# Minimum direct gaps for a set of crystals with the fluorite structure

The minimum direct gaps given here for 11 crystals with the fluorite structure are calculated values, obtained with r2SCAN in VASP 6.6.1. The crystal structures had previously been relaxed with PBEsol. The mean atomic mass listed in the table is obtained from the formula alone.

| crystal | mean atomic mass (u) | minimum direct gap (eV) |
|---|---|---|
| CaCl2 | 37.0 | 5.4 |
| SnO2 | 50.2 | 2.2 |
| PbF2 | 81.7 | 5.1 |
| PbCl2 | 92.7 | 4.6 |
| CaH2 | 14.0 | 3.5 |
| SnF2 | 52.2 | 3.7 |
| TiO2 | 26.6 | 2.3 |
| ZrO2 | 41.1 | 4.4 |
| CaF2 | 26.0 | 8.3 |
| HfO2 | 70.2 | 4.3 |
| SrF2 | 41.9 | 7.8 |

The minimum direct gap ranges from 2.2 eV for SnO2 to 8.3 eV for CaF2. No clear relation between the mean atomic mass and the minimum direct gap is apparent in this table. ZrO2 and SrF2 have nearly the same mean atomic mass (41.1 u and 41.9 u), but clearly different values of minimum direct gap (4.4 eV and 7.8 eV).